Listed below are the elastic constant C11 and lattice parameter a of 13 crystals with the fluorite structure. All values were obtained from PBE calculations in CP2K.

| crystal | C11 (GPa) | a (Å) |
|---|---|---|
| ScH2 | 175.3 | 4.762 |
| TiO2 | 599.7 | 4.837 |
| LuH2 | 153.0 | 5.013 |
| HfO2 | 585.5 | 5.057 |
| ZrO2 | 529.9 | 5.130 |
| CaH2 | 92.8 | 5.373 |
| CeO2 | 324.4 | 5.478 |
| NiCu2 | 118.4 | 5.502 |
| LaH2 | 94.6 | 5.657 |
| SrH2 | 70.7 | 5.879 |
| TiAl2 | 81.4 | 6.210 |
| SiGe2 | 61.4 | 6.230 |
| PtSn2 | 131.2 | 6.590 |

- For most pairs of crystals in the table, the one with the larger lattice parameter a has the lower elastic constant C11.
- Compared with ScH2, HfO2 has a larger lattice parameter a (5.057 Å against 4.762 Å) and nevertheless a higher elastic constant C11 (585.5 GPa against 175.3 GPa).
- With lattice parameter a values of 5.013 Å and 5.057 Å, LuH2 and HfO2 are nearly identical in this respect, yet their elastic constant C11 values, 153.0 GPa and 585.5 GPa, differ clearly.
- In the series TiO2 599.7 GPa, ZrO2 529.9 GPa, HfO2 585.5 GPa, one element is replaced by the next member down its group, and the elastic constant C11 does not change monotonically.